Table 1 lists the band gap and ionisation energy of 15 films that contain zinc, calculated at the HSE06 level with VASP. Prior to these calculations, all structures were relaxed with PBE.

| crystal | crystal structure | film | band gap (eV) | ionisation energy (eV) |
|---|---|---|---|---|
| Ca2Zn3SnSb4(10-11) | – | 14 Å, Sn at the surface | 0.9 | 4.0 |
| SrZn2As2(11-20) | P-3m1 | 8.5 Å | 1.5 | 4.3 |
| ZnSnSb2(110) | I-42d | 4.5 Å | 1.1 | 5.2 |
| Mg2ZnO3(001) | – | 9 Å, Mg at the surface | 2.8 | 5.5 |
| HgZnTe2(11-20) | P3m1 | 9.0 Å | 1.9 | 5.7 |
| ZnTe(110) | zinc blende | 6.6 Å | 2.4 | 5.8 |
| ZnSe2(110) | Pa-3 | 9.0 Å | 1.8 | 5.8 |
| Zn5TeSe2S2(100) | I-4m2 | 8.1 Å | 2.5 | 5.8 |
| Mg3ZnO4(110) | P4/mmm | 4.3 Å | 3.7 | 6.0 |
| ZnSe(110) | zinc blende | 10.1 Å | 2.8 | 6.3 |
| ZnGeN2(11-20) | R3m | 6.4 Å | 1.7 | 6.4 |
| ZnAlInS4(11-20) | R3m | 7.9 Å | 2.5 | 6.5 |
| ZnBe3Te2S2(11-20) | R3m | 3.8 Å | 4.1 | 6.6 |
| Mg2ZnCdO4(11-20) | R3m | 7.8 Å | 2.6 | 6.8 |
| ZnS(11-20) | R3m | 3.8 Å | 4.2 | 7.0 |

The ionisation energy ranges from 4.0 eV for Ca2Zn3SnSb4(10-11) to 7.0 eV for ZnS(11-20). With few exceptions, the band gap is larger where the ionisation energy is higher.

Exceptions do occur. ZnGeN2(11-20) has a higher ionisation energy than Mg2ZnO3(001) (6.4 eV against 5.5 eV), yet its band gap is smaller (1.7 eV against 2.8 eV). A mean ionisation energy of 6.5 eV is found for the 4 crystals that contain sulfur, and one of 5.6 eV for all others. ZnAlInS4(11-20) and ZnBe3Te2S2(11-20) have nearly the same ionisation energy (6.5 eV and 6.6 eV) but clearly different band gaps (2.5 eV and 4.1 eV).